Computed density and volume per atom, crystals of space group P6_3mc

For 13 crystals of space group P6_3mc, the density and volume per atom below were calculated with PET-MAD-S 1.6 in UPET. The mean atomic mass needs no calculation of the crystal. The formula gives it.

```
crystal   density (g/cm³)  volume per atom (Å³)  mean atomic mass (u)
VSiC2                 3.9                 10.94                    26
GeC                   5.9                 11.92                    42
ZrC                   5.2                 16.39                    52
CuS                   4.6                 17.26                    48
MgScPtSi              7.0                 17.46                    73
Ga3As2P               4.9                 21.94                    65
CdZnS2                4.5                 22.36                    60
ZrSiO4                2.2                 23.18                    31
MgCd2S3               3.9                 24.47                    58
Ge3Sn                 5.3                 26.14                    84
SiSn                  4.4                 27.40                    73
CdSe                  5.5                 28.84                    96
MgZn3Te4              5.1                 29.76                    91
```

Where the mean atomic mass is higher, the volume per atom tends to be larger as well. MgScPtSi breaks this tendency: its mean atomic mass is higher than that of MgCd2S3 (73 u against 58 u), yet its volume per atom is smaller (17.46 Å³ against 24.47 Å³). The volume per atom ranges from 10.94 Å³ for VSiC2 to 29.76 Å³ for MgZn3Te4.